The electron affinity and ionisation energy of 6 sheets that contain tungsten are given below. Each value is a calculated result. The calculations used r2SCAN in VASP 6.6.1. A separate relaxation with PBE gave the crystal structures.

| crystal | electron affinity (eV) | ionisation energy (eV) |
|---|---|---|
| WMoTe4 | 3.759 | 4.9 |
| WMoTe2S2 | 3.729 | 5.1 |
| WSeS | 3.805 | 5.6 |
| WMoSe2S2 | 4.070 | 5.7 |
| NbReWS6 | 4.526 | 5.9 |
| Hg2WO4 | 3.659 | 6.6 |

No clear link between the electron affinity and the ionisation energy appears in this table. The electron affinity ranges from 3.659 eV to 4.526 eV. The low end is Hg2WO4. The high end is NbReWS6.